### Elastic constant C12, effective electron mass and maximum zone-centre phonon frequency without LO shift computed for crystals of space group Fm-3m

Values of elastic constant C12, effective electron mass and maximum zone-centre phonon frequency without LO shift for 7 crystals of space group Fm-3m follow. They were calculated with PBEsol in Quantum ESPRESSO 7.5.

| crystal | C12 (GPa) | electron mass (mₑ) | max. phonon at Γ, no LO shift (cm⁻¹) |
|---|---|---|---|
| Li3Sb | 26.6 | 0.366 | 342.8 |
| Ba2ZrPbO6 | 81.6 | 0.368 | 743.3 |
| Sr2TiPbO6 | 87.0 | 0.383 | 795.7 |
| Ba6GeO8 | 52.4 | 0.387 | 451.5 |
| Ba2TiSnO6 | 96.9 | 0.470 | 745.9 |
| Ba2NaClO6 | 63.0 | 0.515 | 641.0 |
| Sr2TaGaO6 | 116.6 | 1.039 | 861.1 |

On the whole, the elastic constant C12 is higher where the maximum zone-centre phonon frequency without LO shift is higher. Sr2TiPbO6 is an exception: its maximum zone-centre phonon frequency without LO shift is higher than that of Ba2TiSnO6 (795.7 cm⁻¹ against 745.9 cm⁻¹), yet its elastic constant C12 is lower (87.0 GPa against 96.9 GPa). At 116.6 GPa, the elastic constant C12 of Sr2TaGaO6 is the highest elastic constant C12 in the table. At 26.6 GPa, that of Li3Sb is the lowest elastic constant C12.